**Surface energy, work function and density of states near the Fermi level of films that contain aluminium**

Each row is one of 9 films that contain aluminium, with its calculated surface energy, work function and density of states near the Fermi level. The method was PBE, and the program was Quantum ESPRESSO.

| crystal | crystal structure | film | surface energy (J/m²) | work function (eV) | DOS within 0.2 eV of the Fermi level (states/eV per atom) |
|---|---|---|---|---|---|
| Al4P2S3(11-20) | P-6m2 | 7.5 Å | 0.821 | 5.53 | 0.499 |
| Al2PtRh(110) | P4/mmm | 11.0 Å | 1.186 | 4.80 | 0.368 |
| Al2RhRu(110) | P4/mmm | 8.5 Å | 2.138 | 4.71 | 0.688 |
| Al3NiPt(11-20) | P3m1 | 4.2 Å | 1.506 | 4.64 | 0.657 |
| TaAlNiRu(110) | P4mm | 10.7 Å | 1.880 | 4.46 | 0.869 |
| Al2CuAg(100) | Imm2 | 4.4 Å | 1.056 | 4.40 | 0.508 |
| Al7Cu(11-20) | R-3m | 5.7 Å | 0.949 | 4.21 | 0.456 |
| AlAg(100) | P2/m | 13.5 Å | 0.869 | 4.17 | 0.339 |
| Al6Co(010) | Immm | 7.5 Å | 1.132 | 4.06 | 0.510 |

Sort the rows by density of states near the Fermi level, and the surface energy mostly rises along with it. Al4P2S3(11-20) breaks the tendency. With 0.499 states/eV per atom, its density of states near the Fermi level is higher than the 0.368 states/eV per atom of Al2PtRh(110). Its surface energy of 0.821 J/m² is lower than the 1.186 J/m² of Al2PtRh(110). At the top for density of states near the Fermi level stands TaAlNiRu(110), with 0.869 states/eV per atom. At the bottom stands AlAg(100), with 0.339 states/eV per atom.